## Crystals that contain oxygen and their Young's modulus, mean nearest-neighbour distance and minimum optical phonon frequency

Below you will find 16 crystals that contain oxygen. Their Young's modulus, mean nearest-neighbour distance and minimum optical phonon frequency were computed with PBEsol in the unnamed plane-wave code.

| crystal | Young's modulus (GPa) | mean nearest-neighbour distance (Å) | min. optical phonon at Γ (cm⁻¹) |
|---|---|---|---|
| Ce3HfO8 (C2/m) | 225 | 2.246 | 44.02 |
| Ba2TiMoO6 (Fm-3m) | 272 | 2.158 | 125.59 |
| Mg2HfTiO6 (P4/mmm) | 217 | 2.097 | -303.23 |
| Ca2Ti2O5 (P4/mmm) | 186 | 2.080 | -121.38 |
| ZrHfO4 (P-4m2) | 188 | 2.067 | 91.71 |
| La2ScAlO6 (P2_1/c) | 237 | 2.028 | 77.26 |
| Mg2Pt3O8 (P6_3mc) | 148 | 2.001 | 63.07 |
| LaYTa2O8 (C2) | 179 | 1.974 | 109.68 |
| YNbO4 (P2/c) | 182 | 1.966 | 142.70 |
| InCu3O2 (R-3m) | 28 | 1.936 | 73.91 |
| WSnO5 (Cm) | 163 | 1.920 | 55.23 |
| NbAlO4 (C2/m) | 205 | 1.861 | 120.28 |
| Mg2GeO4 (P-3m1) | 159 | 1.855 | 121.33 |
| Ti3VO8 (Cm) | 173 | 1.836 | 129.10 |
| Si3CO8 (C2) | 99 | 1.522 | 75.99 |
| InCuC2O6 (R-3) | 47 | 1.473 | 89.03 |

Among these crystals, Ba2TiMoO6 has the highest Young's modulus (272 GPa) and InCu3O2 the lowest (28 GPa). If you compare pairs of crystals, the one with the larger mean nearest-neighbour distance mostly also has the higher Young's modulus. Compare Mg2Pt3O8 with NbAlO4: Mg2Pt3O8 has a larger mean nearest-neighbour distance (2.001 Å versus 1.861 Å), and still its Young's modulus of 148 GPa is lower than the 205 GPa of NbAlO4. Compare InCu3O2 and WSnO5. Their mean nearest-neighbour distance is close (1.936 Å versus 1.920 Å), while their Young's modulus is not (28 GPa versus 163 GPa).

In the table below, a negative phonon frequency stands for an imaginary one. An imaginary frequency means the structure is not stable in this form.